**Crystals of two elements and their maximum zone-centre phonon frequency without LO shift, elastic constant C33 and minimum optical phonon frequency**

For this table we took 15 crystals of two elements and ran rev-vdW-DF2 calculations in CP2K to get their maximum zone-centre phonon frequency without LO shift, elastic constant C33 and minimum optical phonon frequency.

| crystal | structure | max. phonon at Γ, no LO shift (cm⁻¹) | C33 (GPa) | min. optical phonon at Γ (cm⁻¹) |
|---|---|---|---|---|
| WAs2 | I4/mcm | 245.8 | 228.8 | 86.89 |
| Ge3C | R3m | 585.1 | 193.0 | 79.28 |
| Ti2Si | R-3m | 406.7 | 158.7 | 238.74 |
| PtSe2 | CdI2 type | 216.8 | 39.4 | 161.71 |
| TiS2 | CdI2 type | 365.1 | 48.8 | 152.08 |
| WSe3 | P4/nmm | 328.2 | 17.4 | −73.78 |
| Zr2Si | R-3m | 373.2 | 147.7 | 177.01 |
| InN | wurtzite | 560.1 | 210.3 | 79.63 |
| Ta2Si | antifluorite | 358.8 | 195.3 | 116.31 |
| TaPt2 | I4/mmm | 180.9 | 475.6 | 110.34 |
| IrO2 | rutile | 745.5 | 638.3 | 182.89 |
| NbAs | I4_1md | 261.6 | 215.8 | 144.37 |
| NbS2 | CdI2 type | 392.9 | 56.7 | 219.13 |
| TaAs | I4_1md | 252.2 | 238.0 | 120.76 |
| SnS2 | CdI2 type | 319.0 | 32.7 | 185.94 |

Between minimum optical phonon frequency and elastic constant C33 we found no clear relation in this table. The minimum optical phonon frequency alone did not settle the elastic constant C33. IrO2 at 182.89 cm⁻¹ and SnS2 at 185.94 cm⁻¹ were close in minimum optical phonon frequency, yet their elastic constants C33 were 638.3 GPa and 32.7 GPa. Looking down the elastic constant C33 column, IrO2 came out on top with 638.3 GPa, while WSe3 was at the other end with 17.4 GPa. We grouped together the 3 crystals that contain sulfur. Their elastic constant C33 averaged 46.1 GPa, while the other crystals averaged 229.9 GPa.

As we went through the phonon table, we read each negative frequency as an imaginary one. That pointed to a structure that was not stable in this form.